### Crystals of three elements compared by minimum direct gaps

For 15 crystals of three elements, we calculated the minimum direct gaps with PW91, using VASP. The results are collected in the table that follows. The atomic positions and cell shapes come from an earlier relaxation with PBE, a different method from the one used for the values themselves. Unlike the other columns, the mean atomic mass requires no calculation of the crystal. The formula alone fixes it.

```
crystal           minimum direct gap (eV)  mean atomic mass (u)
HfSiC2 (R3m)                          1.3                    58
YAlO3 (I4/mcm)                        3.7                    33
ZnSnO3 (R3c)                          1.1                    46
SrHfO3 (Imma)                         4.1                    63
NbBO4 (I4_1/amd)                      2.6                    28
Hf2GeO6 (C222)                        4.5                    58
Ti2Si3C5 (P3m1)                       1.2                    24
CdHg5S6 (C2)                          1.3                   109
Al3InO6 (Cm)                          3.3                    29
PbSeO3 (P2_1/m)                       2.8                    67
KNbF6 (P4_2/mcm)                      5.5                    31
Ga3AlAs4 (Cm)                         0.4                    67
SrHfO3 (I4/mcm)                       4.1                    63
ZrHfO4 (Cmmm)                         3.6                    56
CaSO4 (Pmn2_1)                        6.0                    23
```

No crystal here exceeds CaSO4 in minimum direct gap, which reaches 6.0 eV, and none falls below Ga3AlAs4, at 0.4 eV. Knowing the minimum direct gap of a crystal here tells us little about its mean atomic mass. Of the crystals in the table, 10 contain oxygen. Their mean minimum direct gap is 3.6 eV, against 1.9 eV for the others.